## Electron affinity, minimum direct gap and ionisation energy of films with (100) faces that contain selenium

The electron affinity, minimum direct gap and ionisation energy of 6 films with (100) faces that contain selenium are shown below. They were computed with the unnamed code at the r2SCAN level. The crystal structures had been relaxed with PBE before these calculations.

| crystal | crystal structure | film | electron affinity (eV) | minimum direct gap (eV) | ionisation energy (eV) |
|---|---|---|---|---|---|
| Pb6Te2SeS3(100) | C2/m | 19.8 Å | 3.96 | 0.8 | 4.7 |
| Cu2GeSe3(100) | Imm2 | 4.0 Å | 4.18 | 0.8 | 4.9 |
| Sc2GeTe3Se(100) | Imm2 | 5.8 Å | 4.02 | 1.3 | 5.0 |
| PdSeS(100) | Pca2_1 | 8.8 Å | 4.65 | 0.9 | 5.4 |
| BiSbSe3(100) | Pnma | 17.4 Å | 4.35 | 1.3 | 5.5 |
| Li3PSe2S2(100) | P-42_1m | 9.2 Å | 3.86 | 2.4 | 6.2 |

The ionisation energy and the minimum direct gap tend to rise together. A higher ionisation energy usually goes with a larger minimum direct gap. PdSeS(100) goes against this tendency when set beside Sc2GeTe3Se(100). Its ionisation energy is higher (5.4 eV against 5.0 eV). Its minimum direct gap is smaller (0.9 eV against 1.3 eV).